Table of mean nearest-neighbour distance, shear modulus and longitudinal speed of sound for crystals of space group Immm

Calculations with r2SCAN in the unnamed plane-wave code gave the mean nearest-neighbour distance, shear modulus and longitudinal speed of sound of 6 crystals of space group Immm, which are collected in the table below.

```
crystal  mean nearest-neighbour distance (Å)  shear modulus (GPa)  longitudinal speed of sound (km/s)
Sc4GaN5                                2.202               146.66                                 9.2
Sc4InN5                                2.236               146.25                                 8.8
VPt2                                   2.688               122.84                                 5.1
VNi2                                   2.494                94.55                                 6.6
VPd2                                   2.680                81.42                                 5.6
Ge3Se2S                                2.748                47.48                                 4.9
```

A higher longitudinal speed of sound was usually found in the crystals whose shear modulus was higher. Compared with VNi2, VPt2 had a higher shear modulus, 122.84 GPa against 94.55 GPa, and yet a lower longitudinal speed of sound, 5.1 km/s against 6.6 km/s, contrary to the tendency. No crystal in the table exceeded Sc4GaN5 in shear modulus (146.66 GPa), and none fell below Ge3Se2S (47.48 GPa). The series VNi2 94.55 GPa, VPd2 81.42 GPa, VPt2 122.84 GPa differed only in one element, taken from successive rows of the same group, yet the shear modulus went up at some steps and down at others.